Table of minimum optical phonon frequency and maximum zone-centre phonon frequency without LO shift for crystals of two elements

Here is a table of 12 crystals of two elements with their minimum optical phonon frequency and maximum zone-centre phonon frequency without LO shift, all calculated with MACE-MPA-0+D3(BJ) in MACE.

```
crystal	min. optical phonon at Γ (cm⁻¹)	max. phonon at Γ, no LO shift (cm⁻¹)
ZnS (wurtzite)	67.7	331.69
Al2O3 (R-3c)	297.6	748.24
Sc2Se3 (R-3m)	66.1	288.70
Bi2S3 (R-3m)	45.9	270.47
HfO2 (rutile)	98.0	765.43
AuI (P4_2/ncm)	15.5	200.00
AuBr (P4_2/ncm)	22.5	243.26
MgO (P6_3mc)	112.8	629.99
HfSe2 (CdI2 type)	121.6	212.42
AuCl (P4_2/ncm)	28.2	330.92
WSi2 (P6_222)	129.0	453.15
CdTe2 (Pa-3)	21.0	173.91
```

Of all the entries, HfO2 comes out with the highest maximum zone-centre phonon frequency without LO shift (765.43 cm⁻¹) and CdTe2 with the lowest (173.91 cm⁻¹). The minimum optical phonon frequency and the maximum zone-centre phonon frequency without LO shift broadly move together here. A higher minimum optical phonon frequency usually means a higher maximum zone-centre phonon frequency without LO shift, though not in every case. HfSe2 goes against this. Its minimum optical phonon frequency is higher than that of AuCl (121.6 cm⁻¹ against 28.2 cm⁻¹), yet its maximum zone-centre phonon frequency without LO shift is lower (212.42 cm⁻¹ against 330.92 cm⁻¹). A similar case is WSi2 against HfO2. The minimum optical phonon frequency of WSi2 is higher (129.0 cm⁻¹ versus 98.0 cm⁻¹), but its maximum zone-centre phonon frequency without LO shift of 453.15 cm⁻¹ is lower than the 765.43 cm⁻¹ of HfO2. Averaged over the 3 entries that contain oxygen, the maximum zone-centre phonon frequency without LO shift is 714.55 cm⁻¹, compared with 278.28 cm⁻¹ for the remaining ones. Going down the group in the series AuCl 330.92 cm⁻¹, AuBr 243.26 cm⁻¹, AuI 200.00 cm⁻¹, the maximum zone-centre phonon frequency without LO shift falls at every step.